**Films with (110) faces that contain palladium compared by density of states near the Fermi level and work function**

None of the values in this table are measured. The density of states near the Fermi level and work function of these 18 films with (110) faces that contain palladium come from PBE calculations carried out in Quantum ESPRESSO.

```
crystal,crystal structure,film,DOS within 0.2 eV of the Fermi level (states/eV per atom),work function (eV)
PdPt(110),I4_1/amd,5.6 Å,2.28,5.220
Au2Pd7(110),–,"12 Å, Au at the surface",1.72,5.201
Ni5Pd2(110),–,"9 Å, Pd at the surface",1.63,4.771
Co2Pd7(110),–,"12 Å, Co at the surface",1.58,4.226
AgPd2(110),–,"8 Å, Ag at the surface",1.28,4.483
TiPd(110),Pmma,9.6 Å,1.22,4.095
FeCo2Pd(110),P4mm,5.6 Å,1.02,4.680
FePd(110),P4/mmm,9.6 Å,0.88,4.528
LiPd2Sb(110),Heusler,9.0 Å,0.51,4.154
HfAuPd(110),–,"10 Å, Au at the surface",0.48,4.514
Pd2BC2(110),I4/mmm,6.1 Å,0.47,4.954
InAuPdPt(110),Pmm2,9.5 Å,0.39,4.822
PdPtSi2(110),Pmc2_1,9.2 Å,0.35,4.820
HfZnPd(110),–,"10 Å, Zn at the surface",0.35,4.151
NiPdSiGe(110),Pmm2,4.7 Å,0.34,4.660
NiPdSi(110),half-Heusler,5.9 Å,0.33,4.665
LiAgPdGe(110),–,"9 Å, Pd at the surface",0.33,4.218
PdPtSi(110),half-Heusler,6.1 Å,0.23,4.864
```

Of all the crystals listed, PdPt(110) has the largest work function (5.220 eV) and TiPd(110) the smallest (4.095 eV). Knowing the work function of a crystal here tells you little about its density of states near the Fermi level. The mean work function is 4.931 eV for the 4 crystals that contain platinum and 4.521 eV for all the others. With 4.226 eV and 4.218 eV, Co2Pd7(110) and LiAgPdGe(110) are almost equal in work function, yet the density of states near the Fermi level is 1.58 states/eV per atom for Co2Pd7(110) and 0.33 states/eV per atom for LiAgPdGe(110).